Crystals of space group P-4m2 that contain phosphorus: mean nearest-neighbour distance, density and formation energy

For 15 crystals of space group P-4m2 that contain phosphorus, the table gives the mean nearest-neighbour distance, density and formation energy as calculated with PBE in GPAW 26.7.0. Mean atomic masses come from the formulas, not from the calculations. Calculations like these leave open whether all the crystals can be made. Some of them exist only on paper.

| crystal | mean atomic mass (u) | mean nearest-neighbour distance (Å) | density (g/cm³) | formation energy (eV/atom) |
|---|---|---|---|---|
| B2PN | 17 | 1.740 | 3.151 | −0.27 |
| Cu2PF | 44 | 2.206 | 5.025 | −0.45 |
| Li2FeCoP2 | 32 | 2.347 | 3.982 | −0.70 |
| Li2MnCoP2 | 32 | 2.361 | 3.870 | −0.67 |
| Ti4Ni3P8 | 41 | 2.384 | 4.985 | −0.81 |
| Li2CrCoP2 | 31 | 2.393 | 3.703 | −0.63 |
| Nb4Ni3P8 | 53 | 2.399 | 6.244 | −0.65 |
| Ga4AsP3 | 56 | 2.417 | 4.228 | −0.39 |
| Zn2HgSn3P6 | 73 | 2.479 | 4.994 | −0.13 |
| Nb4Ir3P8 | 80 | 2.484 | 8.570 | −0.49 |
| Ga2SbP | 73 | 2.505 | 4.785 | −0.22 |
| Nb4Pd3P8 | 63 | 2.516 | 6.734 | −0.53 |
| Nb4Pt3P8 | 80 | 2.531 | 8.540 | −0.48 |
| Li2HfCoP2 | 52 | 2.537 | 5.292 | −0.71 |
| In4AsP3 | 78 | 2.593 | 4.807 | −0.25 |

The largest mean nearest-neighbour distance belongs to In4AsP3 at 2.593 Å, the smallest mean nearest-neighbour distance to B2PN at 1.740 Å. Where the mean nearest-neighbour distance is larger, the mean atomic mass is usually higher too. One exception is Li2HfCoP2 compared with Zn2HgSn3P6: a larger mean nearest-neighbour distance (2.537 Å against 2.479 Å), but a lower mean atomic mass (52 u against 73 u). Down the group, the mean nearest-neighbour distance rises step by step: Nb4Ni3P8 2.399 Å, Nb4Pd3P8 2.516 Å, Nb4Pt3P8 2.531 Å. Compare Nb4Pt3P8 and Li2HfCoP2: nearly equal mean nearest-neighbour distance (2.531 Å, 2.537 Å), clearly different mean atomic mass (80 u, 52 u).